We calculated the density and volume per atom for 12 crystals of two elements, using PET-OMat-S in UPET, and collected the results in the table that follows. Unlike the other columns, the mean atomic mass follows from the formula alone.

```
crystal,structure,mean atomic mass (u),density (g/cm³),volume per atom (Å³)
Rb2As3,Fmmm,79.14,3.5,37.45
PbBi3,Cm,208.53,9.7,35.59
PdSb4,Ccce,118.69,7.8,25.39
Au3Sn,P6_3/mmc,177.41,14.7,20.08
Hf2Ge,I4/mcm,143.20,12.2,19.43
CoPt3,Cu3Au type,161.04,18.3,14.63
CuPt2,I4/mmm,151.24,17.5,14.39
YCo3,R-3m,66.43,7.7,14.35
CuF2,P4_2/mnm,33.85,4.9,11.58
Fe3Co,Cmmm,56.62,8.2,11.46
Mn4Cu,R-3m,56.66,8.5,11.05
GeN2,Pa-3,33.55,6.3,8.88
```

The volume per atom and the mean atomic mass go the same way on the whole, in that the larger the one, the higher the other, as a rule rather than without fail. An exception is Rb2As3: its volume per atom is larger than that of CoPt3 (37.45 Å³ against 14.63 Å³), yet its mean atomic mass is lower (79.14 u against 161.04 u).